**Crystals of space group I4_1/amd: band gap and mean nearest-neighbour distance**

This table covers 10 crystals of space group I4_1/amd and gives band gap and mean nearest-neighbour distance for each. The values come from rev-vdW-DF2 calculations run in CP2K 2026.2.

| crystal | band gap (eV) | mean nearest-neighbour distance (Å) |
|---|---|---|
| TiO2 | 2.0 | 1.943 |
| LiGaO2 | 3.0 | 1.991 |
| SnO2 | 1.0 | 2.095 |
| LiScO2 | 3.9 | 2.108 |
| ZrHfN2 | 0.0 | 2.236 |
| LiTlO2 | 0.3 | 2.288 |
| Si | 0.0 | 2.499 |
| TiAl | 0.0 | 2.719 |
| NbAl | 0.0 | 2.786 |
| AlAg | 0.0 | 2.863 |

No crystal in the table exceeds AlAg in mean nearest-neighbour distance, at 2.863 Å. None falls below TiO2, at 1.943 Å. Crystals with a larger mean nearest-neighbour distance tend to have a smaller band gap. LiScO2 breaks the tendency. With 2.108 Å, its mean nearest-neighbour distance is larger than the 1.943 Å of TiO2. Its band gap of 3.9 eV is larger than the 2.0 eV of TiO2. Compare SnO2 (mean nearest-neighbour distance 2.095 Å, band gap 1.0 eV) with LiScO2 (mean nearest-neighbour distance 2.108 Å, band gap 3.9 eV). The mean nearest-neighbour distance is nearly equal, the band gap is not.